**Results for films that contain gold: work function and surface energy**

In the table that follows, 10 films that contain gold are listed together with their work function and surface energy. These values were not measured but calculated, with LDA in SIESTA.

| crystal | crystal structure | film | work function (eV) | surface energy (J/m²) |
|---|---|---|---|---|
| Zr2AuIrSn2(11-20) | R3m | 9.0 Å | 4.16 | 2.091 |
| AuPd(110) | P4/mmm | 8.0 Å | 5.69 | 1.983 |
| Cu3Au(111) | Cu3Au type | 8.6 Å | 5.18 | 1.917 |
| MgAu(110) | CsCl type | 11.5 Å | 4.12 | 1.286 |
| Ca2Au2Pb(100) | P4/mbm | 4.0 Å | 3.28 | 1.163 |
| InAu3(100) | Pmmn | 4.7 Å | 5.17 | 1.162 |
| CuAuSn(001) | I4/mmm | 12.8 Å | 4.71 | 1.048 |
| AuSn(11-20) | NiAs type | 4.3 Å | 4.18 | 0.963 |
| AuGe2(311) | fluorite | 9.3 Å | 4.65 | 0.837 |
| AuSn4(110) | Ccce | 11.4 Å | 4.25 | 0.739 |

- In this table, knowing the work function of a crystal said little about its surface energy.
- The surface energy ranged from 0.739 J/m² for AuSn4(110) to 2.091 J/m² for Zr2AuIrSn2(11-20).
- Although Cu3Au(111) and InAu3(100) hardly differed in work function (5.18 eV against 5.17 eV), they differed clearly in surface energy, which was 1.917 J/m² for Cu3Au(111) and 1.162 J/m² for InAu3(100).